**Net spin moment per atom and mean nearest-neighbour distance of crystals of space group Pmma**

Below are 7 crystals of space group Pmma. For each, the net spin moment per atom and mean nearest-neighbour distance are given. The values come from PBEsol calculations in VASP.

```
crystal     net moment per atom (μB)  mean nearest-neighbour distance (Å)
Mn3Ni2Pt                        2.14                                2.508
Fe3Ni2Pt                        1.60                                2.498
CrFeTe2                         1.25                                2.680
Fe4Co2NiPd                      1.80                                2.485
NdAl4Co                         0.55                                2.520
YInCo2                          0.53                                2.528
Y2MnCo2Ni                       0.46                                2.614
```

There is a negative tendency. Where the mean nearest-neighbour distance is larger, the net spin moment per atom is mostly smaller. Compare CrFeTe2 and YInCo2. The mean nearest-neighbour distance of CrFeTe2 is larger: 2.680 Å against 2.528 Å. But its net spin moment per atom is larger: 1.25 μB against 0.53 μB. The mean nearest-neighbour distance is largest for CrFeTe2, 2.680 Å, and smallest for Fe4Co2NiPd, 2.485 Å.